We calculate the Poisson's ratios of 12 crystals of three elements. We use rev-vdW-DF2 and run the calculations in CP2K. The table below shows the results. Mean atomic mass is a property of the formula. It is not an output of the calculations.

```
crystal         structure  mean atomic mass (u)  Poisson's ratio
HfTiN2             P4/mmm                 63.59             0.23
Li2NiO2              Immm                 20.91             0.28
HfTeSe               P3m1                128.35             0.23
Bi2TeS2              R-3m                121.94             0.26
Li2PtO2              Immm                 48.19             0.29
SrZrO3   cubic perovskite                 45.37             0.25
WMoS4               P-6m2                 68.01             0.22
ScAuSn       half-Heusler                120.21             0.29
TiNbN2             P4/mmm                 42.20             0.27
RbCdBr3  cubic perovskite                 87.52             0.30
GePbSe2               R3m                109.44             0.26
ScPtSb       half-Heusler                120.60             0.30
```

We find no clear link between the mean atomic mass and the Poisson's ratio in these crystals.